A table of mean nearest-neighbour distance, c-axis thermal expansion coefficient at 300 K and Poisson's ratio for crystals of space group P-6m2

Below are the mean nearest-neighbour distance, c-axis thermal expansion coefficient at 300 K and Poisson's ratio of 10 crystals of space group P-6m2, obtained from PBEsol calculations in VASP 6.6.1.

| crystal | mean nearest-neighbour distance (Å) | c-axis thermal expansion coefficient at 300 K (×10⁻⁶/K) | Poisson's ratio |
|---|---|---|---|
| RbSrCO3F | 1.8452 | 10 | 0.2868 |
| TiNbN2 | 2.1443 | 5 | 0.2432 |
| ZrWC2 | 2.2330 | 6 | 0.2814 |
| ZrHfN2 | 2.2565 | 7 | 0.2499 |
| SiGe | 2.3861 | 4 | 0.2192 |
| Al2NiCu | 2.4781 | 8 | 0.2840 |
| BaScGeH | 2.5013 | 32 | 0.2612 |
| NiRu3 | 2.5715 | 7 | 0.2764 |
| NiRh3 | 2.5717 | 10 | 0.3295 |
| BaPdAs | 2.8030 | 18 | 0.3283 |

Crystals with a larger c-axis thermal expansion coefficient at 300 K tend to have a higher Poisson's ratio as well. Compared with Al2NiCu, BaScGeH has a larger c-axis thermal expansion coefficient at 300 K (32 ×10⁻⁶/K against 8 ×10⁻⁶/K) but a lower Poisson's ratio (0.2612 against 0.2840), contrary to the trend.